Below are mean nearest-neighbour distance, minimum direct gap, ionisation energy and electron affinity of 17 films with (11-20) faces. All values were calculated in GPAW with PBE.

<table>
<tr><th>crystal</th><th>crystal structure</th><th>film</th><th>mean nearest-neighbour distance (Å)</th><th>minimum direct gap (eV)</th><th>ionisation energy (eV)</th><th>electron affinity (eV)</th></tr>
<tr><td>KYS2(11-20)</td><td>R-3m</td><td>4.0 Å</td><td>2.7377</td><td>3.038</td><td>5.338</td><td>2.299</td></tr>
<tr><td>SrAl2Si2(11-20)</td><td>P-3m1</td><td>4.2 Å</td><td>2.6039</td><td>0.905</td><td>4.073</td><td>3.341</td></tr>
<tr><td>ZnCd2TeSe2(11-20)</td><td>P3m1</td><td>6.6 Å</td><td>2.5646</td><td>1.491</td><td>5.517</td><td>4.026</td></tr>
<tr><td>AlGa2Sb2As(11-20)</td><td>P3m1</td><td>4.3 Å</td><td>2.5440</td><td>1.492</td><td>5.081</td><td>3.750</td></tr>
<tr><td>AlInSbP(11-20)</td><td>R3m</td><td>10.8 Å</td><td>2.4895</td><td>0.813</td><td>5.001</td><td>4.188</td></tr>
<tr><td>BeTe(11-20)</td><td>wurtzite</td><td>14.0 Å</td><td>2.4158</td><td>2.317</td><td>5.274</td><td>3.154</td></tr>
<tr><td>LiGaSe2(11-20)</td><td>–</td><td>8 Å, Se at the surface</td><td>2.3877</td><td>1.349</td><td>5.753</td><td>4.403</td></tr>
<tr><td>Al3As2P(11-20)</td><td>P3m1</td><td>4.0 Å</td><td>2.3669</td><td>2.207</td><td>5.764</td><td>3.718</td></tr>
<tr><td>Al2AsP(11-20)</td><td>R3m</td><td>4.0 Å</td><td>2.3423</td><td>2.218</td><td>5.838</td><td>3.726</td></tr>
<tr><td>ZnSiAsP(11-20)</td><td>–</td><td>8 Å, As at the surface</td><td>2.3213</td><td>0.255</td><td>4.957</td><td>4.807</td></tr>
<tr><td>BeGeAs2(11-20)</td><td>R3m</td><td>7.7 Å</td><td>2.2909</td><td>0.632</td><td>4.987</td><td>4.684</td></tr>
<tr><td>In2CS(11-20)</td><td>R3m</td><td>5.8 Å</td><td>2.2596</td><td>0.408</td><td>4.765</td><td>4.372</td></tr>
<tr><td>GaBAs2(11-20)</td><td>P3m1</td><td>7.4 Å</td><td>2.1957</td><td>1.184</td><td>5.054</td><td>4.116</td></tr>
<tr><td>InN(11-20)</td><td>wurtzite</td><td>5.4 Å</td><td>2.1102</td><td>0.373</td><td>5.195</td><td>4.822</td></tr>
<tr><td>TaGaC2(11-20)</td><td>R3m</td><td>6.9 Å</td><td>1.9971</td><td>0.678</td><td>4.220</td><td>3.590</td></tr>
<tr><td>InAlN2(11-20)</td><td>P3m1</td><td>10.0 Å</td><td>1.9363</td><td>0.968</td><td>5.278</td><td>4.310</td></tr>
<tr><td>HgAs2O6(11-20)</td><td>P-31m</td><td>5.0 Å</td><td>1.8092</td><td>2.576</td><td>7.289</td><td>4.736</td></tr>
</table>

- Where the ionisation energy is higher, the minimum direct gap is mostly larger as well.
- The trend does not hold for InN(11-20) and SrAl2Si2(11-20). InN(11-20) has the higher ionisation energy, 5.195 eV against 4.073 eV, but its minimum direct gap is smaller, 0.373 eV against 0.905 eV.
- Likewise, LiGaSe2(11-20) has a higher ionisation energy than BeTe(11-20) (5.753 eV against 5.274 eV), and its minimum direct gap (1.349 eV) is nonetheless smaller than that of BeTe(11-20) (2.317 eV).
- Of all entries, HgAs2O6(11-20) has the highest ionisation energy and SrAl2Si2(11-20) the lowest ionisation energy, at 7.289 eV and 4.073 eV.